The following table contains calculated values of the ionisation energy and band gap for 19 films with (11-20) faces. The calculations were performed in CP2K with PBE.

```
crystal	crystal structure	film	ionisation energy (eV)	band gap (eV)
KLuF4(11-20)	R-3m	7.8 Å	7.3	5.9
Li2TaNbO6(11-20)	R-3	7.8 Å	7.1	2.7
AlInO3(11-20)	R3m	8.2 Å	6.4	1.4
LiTaO3(11-20)	R3c	5.2 Å	6.4	3.9
CdS(11-20)	NiAs type	3.8 Å	6.4	1.9
Ca3Se2S(11-20)	P-6m2	4.1 Å	5.3	2.6
ZnCdTe2(11-20)	R3m	6.8 Å	5.2	1.6
SiGe2Sn(11-20)	P3m1	4.2 Å, H-capped	5.1	2.5
AlGa2In2As5(11-20)	R3m	8.4 Å	5.0	1.1
AlInSbAs(11-20)	R3m	6.5 Å	5.0	0.2
InCuSe2(11-20)	R3m	6.2 Å	4.9	0.3
Al3In2Sb5(11-20)	R3m	9.0 Å	4.8	0.9
TlBiS2(11-20)	R-3m	8.3 Å	4.8	1.5
GaCuO2(11-20)	P6_3/mmc	7.6 Å	4.7	0.4
PdTeSe(11-20)	P3m1	3.9 Å	4.5	0.4
CaCd2As2(11-20)	P-3m1	6.7 Å	4.4	0.2
YBiO3(11-20)	P3m1	5.6 Å	4.3	2.3
K2Sn2SbAs(11-20)	P3m1	4.3 Å	3.2	0.7
Cs2O(11-20)	R-3m	10.6 Å	2.1	0.5
```

- In general, crystals with a larger band gap also have a higher ionisation energy, although the relation is not strict.
- The tendency is not followed by YBiO3(11-20) and AlInSbAs(11-20). Here YBiO3(11-20) has the larger band gap, 2.3 eV compared with 0.2 eV, while its ionisation energy of 4.3 eV is lower than the value of 5.0 eV for AlInSbAs(11-20).
- A second exception is given by SiGe2Sn(11-20) and AlInO3(11-20). Of the two, the larger band gap belongs to SiGe2Sn(11-20) (2.5 eV, against 1.4 eV for AlInO3(11-20)), while its ionisation energy of 5.1 eV is nonetheless lower than the 6.4 eV of AlInO3(11-20).
- The highest ionisation energy in the table belongs to KLuF4(11-20) (7.3 eV). The lowest belongs to Cs2O(11-20) (2.1 eV).